### Crystals that contain tantalum: calculated mean nearest-neighbour distance and density

In this example we consider 20 crystals that contain tantalum. For each of them the mean nearest-neighbour distance and density were calculated at the TPSS level using VASP, and the results are collected in the following table.

| crystal | structure | mean nearest-neighbour distance (Å) | density (g/cm³) |
|---|---|---|---|
| TaRh2Ir | P4/mmm | 2.740 | 16.4 |
| TaCoNiIr | Pmmm | 2.620 | 15.6 |
| HfTa | P4/mmm | 2.921 | 15.0 |
| TaN | WC type | 2.235 | 14.9 |
| TiTaIrMo | F-43m | 2.731 | 13.7 |
| TaAs | I4_1md | 2.612 | 12.2 |
| TaGa3 | I4/mmm | 2.683 | 10.4 |
| TaNb3 | Pm-3n | 2.725 | 10.3 |
| TaNb2CN2 | P-3m1 | 2.197 | 10.3 |
| TaGe | P6_3/mmc | 2.537 | 9.8 |
| SrTa2PbO6 | P4/mmm | 2.192 | 9.3 |
| TaGe | zinc blende | 2.525 | 8.5 |
| Ta2Nb4AsP5 | Cm | 2.539 | 8.3 |
| ZrHfTaNbO8 | Cmm2 | 2.046 | 7.5 |
| NaLiTa2Se6 | Cmmm | 2.637 | 6.1 |
| YScTaNbO8 | P2 | 1.981 | 6.0 |
| Ta2O5 | C2/m | 1.889 | 5.6 |
| Ta2O5 | I4/mmm | 1.921 | 5.4 |
| Ca2ScTaO6 | Fm-3m | 2.158 | 5.1 |
| TaNbS8 | P422 | 2.266 | 4.7 |

Among these crystals, the density is highest for TaRh2Ir and lowest for TaNbS8, with values of 16.4 g/cm³ and 4.7 g/cm³ respectively. In most cases, a crystal whose density is higher also has a mean nearest-neighbour distance that is larger. Not every crystal fits this picture. For TaN the density is 14.9 g/cm³, which is higher than the 6.1 g/cm³ of NaLiTa2Se6, but for NaLiTa2Se6 the mean nearest-neighbour distance is 2.637 Å, and that of TaN, 2.235 Å, is smaller. A further exception concerns ZrHfTaNbO8 and TaNbS8: ZrHfTaNbO8 has the higher density (7.5 g/cm³ against 4.7 g/cm³), yet its mean nearest-neighbour distance is smaller than that of TaNbS8 (2.046 Å against 2.266 Å). For HfTa the density is 15.0 g/cm³ and for TaN it is 14.9 g/cm³, almost the same value. The mean nearest-neighbour distance, on the other hand, is 2.921 Å for HfTa and 2.235 Å for TaN.